Calculated shear modulus, elastic constant C33 and mean nearest-neighbour distance are given here for 16 crystals of three elements. The method is LDA, and the program is VASP.

```
crystal,shear modulus (GPa),C33 (GPa),mean nearest-neighbour distance (Å)
Ga2NiRu (P4/mmm),88,334.4,2.515
MgSnO3 (R-3),84,244.7,2.028
Ga2InN3 (P3m1),83,368.9,1.966
GaBSb2 (P3m1),45,182.2,2.364
SrCaS2 (R-3m),40,103.9,2.847
GaIn2P3 (I-4m2),39,112.7,2.441
LiAlTe2 (R-3m),31,61.6,2.816
MgZnSe2 (P6_3mc),20,102.3,2.448
LiAuSn2 (P-3m1),18,68.4,2.697
MgCdS2 (P3m1),18,95.2,2.446
ZnHg3Te4 (P-4m2),17,62.4,2.728
Cd3Te2Se (I-4m2),15,60.5,2.704
ScInSe3 (P6_3/mmc),15,127.5,2.622
Na3ICl2 (P-6m2),10,57.3,2.846
Mg2AsI (P3m1),10,33.9,2.586
Li3PSe4 (I-42m),9,33.3,2.322
```

The elastic constant C33 and the shear modulus tend to rise together in this table. The tendency fails for ScInSe3 and LiAlTe2. The elastic constant C33 is 127.5 GPa for ScInSe3 and 61.6 GPa for LiAlTe2. The shear modulus is 15 GPa for ScInSe3 and 31 GPa for LiAlTe2, so that of ScInSe3 is lower. Split the table by whether the crystals contain gallium. The 4 that do have a mean elastic constant C33 of 249.5 GPa. The others have a mean of 87.6 GPa.